## Crystals that contain zirconium compared by band gap and effective hole mass

This table gives the band gap and effective hole mass of 6 crystals that contain zirconium. The figures were calculated, using PBEsol within CP2K 2026.2. We take the structures as relaxed with r2SCAN, a separate method from the one behind the tabulated values. We include the mean atomic mass for comparison, but it is derived from the formula rather than from the calculations.

| crystal | mean atomic mass (u) | band gap (eV) | hole mass (mₑ) |
|---|---|---|---|
| ZrHf2TiO8 (C2/m) | 52.01 | 2.45 | 2.027 |
| Zr3HfO8 (P1) | 48.35 | 3.84 | 1.803 |
| ZrIn2F6 (C2/m) | 48.32 | 2.77 | 0.919 |
| Zr3Hf3S2N6O (Cm) | 64.89 | 1.20 | 0.597 |
| ZrHfSN2 (Cm) | 65.96 | 0.92 | 0.462 |
| ZrCdN2 (P3m1) | 57.91 | 1.24 | 0.405 |

The band gap and the effective hole mass tend to rise together: a larger band gap mostly goes with a larger effective hole mass. The trend does not hold for Zr3HfO8 and ZrHf2TiO8. Although the band gap of Zr3HfO8 is larger (3.84 eV against 2.45 eV), its effective hole mass of 1.803 mₑ is smaller than the 2.027 mₑ of ZrHf2TiO8. Of the crystals listed, ZrHf2TiO8 has the largest effective hole mass (2.027 mₑ) and ZrCdN2 the smallest (0.405 mₑ). The 3 crystals that contain nitrogen have a mean effective hole mass of 0.488 mₑ, the others a mean of 1.583 mₑ. With PBEsol, calculated band gaps tend to fall below the measured values.